**Point defects in crystals that contain platinum, maximum shift of a host atom, maximum atomic spin moment and density of states near the Fermi level**

Calculated values of the maximum shift of a host atom, maximum atomic spin moment and density of states near the Fermi level follow for 8 point defects in crystals that contain platinum. The method is r2SCAN, and the program is the unnamed code.

```json
[
  {"crystal": "MnPt7", "crystal structure": "Fm-3m", "defect": "Pt vacancy (site 1 of 3), cell of 31 atoms", "max. shift of a host atom (Å)": 0.065, "max. spin moment of an atom (μB)": 4.27, "DOS within 0.4 eV of the Fermi level (states/eV per atom)": 0.98},
  {"crystal": "Sc2MnPt9", "crystal structure": "P4/mmm", "defect": "Mn-on-Pt antisite (site 1 of 4), cell of 24 atoms", "max. shift of a host atom (Å)": 0.035, "max. spin moment of an atom (μB)": 4.20, "DOS within 0.4 eV of the Fermi level (states/eV per atom)": 0.61},
  {"crystal": "MnPt8", "crystal structure": "I4/mmm", "defect": "Mn-on-Pt antisite (next to 2 Mn and 10 Pt), cell of 27 atoms", "max. shift of a host atom (Å)": 0.087, "max. spin moment of an atom (μB)": 4.15, "DOS within 0.4 eV of the Fermi level (states/eV per atom)": 0.92},
  {"crystal": "Fe9CoPt2", "crystal structure": "P2/m", "defect": "Fe vacancy (site 6 of 6), cell of 23 atoms", "max. shift of a host atom (Å)": 0.078, "max. spin moment of an atom (μB)": 3.19, "DOS within 0.4 eV of the Fermi level (states/eV per atom)": 0.53},
  {"crystal": "Fe2NiPt", "crystal structure": "Cmmm", "defect": "Ni vacancy, cell of 31 atoms", "max. shift of a host atom (Å)": 0.096, "max. spin moment of an atom (μB)": 3.17, "DOS within 0.4 eV of the Fermi level (states/eV per atom)": 0.63},
  {"crystal": "Fe7Pt", "crystal structure": "Im-3m", "defect": "N interstitial, cell of 33 atoms", "max. shift of a host atom (Å)": 0.331, "max. spin moment of an atom (μB)": 2.98, "DOS within 0.4 eV of the Fermi level (states/eV per atom)": 0.51},
  {"crystal": "Al5Co4Pt", "crystal structure": "P4/mmm", "defect": "Co-on-Al antisite (site 3 of 3), cell of 40 atoms", "max. shift of a host atom (Å)": 0.064, "max. spin moment of an atom (μB)": 2.22, "DOS within 0.4 eV of the Fermi level (states/eV per atom)": 0.36},
  {"crystal": "NbCo4Pt", "crystal structure": "F-43m", "defect": "Pt vacancy, cell of 23 atoms", "max. shift of a host atom (Å)": 0.037, "max. spin moment of an atom (μB)": 1.82, "DOS within 0.4 eV of the Fermi level (states/eV per atom)": 0.89}
]
```

In the table, the N interstitial in Fe7Pt has the largest maximum shift of a host atom, at 0.331 Å, and the Mn-on-Pt antisite in Sc2MnPt9 has the smallest maximum shift of a host atom, at 0.035 Å. No clear connection between the density of states near the Fermi level and the maximum shift of a host atom can be seen here. Of the crystals in the table, 3 contain iron. Their mean maximum shift of a host atom is 0.168 Å, against 0.058 Å for the remaining ones.